Crystals that contain silicon, calculated Poisson's ratio, density, shear modulus and bulk modulus

Set: 11 crystals that contain silicon. Quantities: Poisson's ratio, density, shear modulus and bulk modulus. Source: SevenNet-l3i5 calculations in SevenNet.

| crystal | Poisson's ratio | density (g/cm³) | shear modulus (GPa) | bulk modulus (GPa) |
|---|---|---|---|---|
| NaAlSi (P4/nmm) | 0.30 | 2.1 | 15 | 32.37 |
| Si7Ge5 (P3m1) | 0.29 | 3.6 | 41 | 82.03 |
| AgSi2P3 (Cm) | 0.34 | 3.7 | 26 | 69.76 |
| ZnSiO3 (Cm) | 0.30 | 4.4 | 32 | 67.65 |
| Cd4Si3GeAs4P4 (P1) | 0.34 | 4.5 | 23 | 61.63 |
| LuYSi2O7 (C2) | 0.31 | 5.0 | 62 | 144.68 |
| CoNiMoSi6 (I4mm) | 0.39 | 5.0 | 41 | 171.34 |
| Si2Ge2PbC (Imm2) | 0.34 | 5.7 | 22 | 63.14 |
| Ni2PtSi4Ge (P2/m) | 0.37 | 7.1 | 41 | 140.87 |
| Fe3Si (Pm-3n) | 0.34 | 7.2 | 67 | 182.17 |
| Mo3Si (Pm-3n) | 0.37 | 8.8 | 75 | 265.30 |

In most cases, where the density is higher, the Poisson's ratio is higher. Not all pairs follow the trend. Fe3Si has a higher density than CoNiMoSi6 (7.2 g/cm³ vs. 5.0 g/cm³). Its Poisson's ratio is lower, though: 0.34 vs. 0.39. One more exception concerns LuYSi2O7 and AgSi2P3. The density is 5.0 g/cm³ for LuYSi2O7 and 3.7 g/cm³ for AgSi2P3, so it is higher for LuYSi2O7. The Poisson's ratio is 0.31 for LuYSi2O7 and 0.34 for AgSi2P3. So LuYSi2O7 has the lower Poisson's ratio here as well. The density spans from 2.1 g/cm³ for NaAlSi to 8.8 g/cm³ for Mo3Si.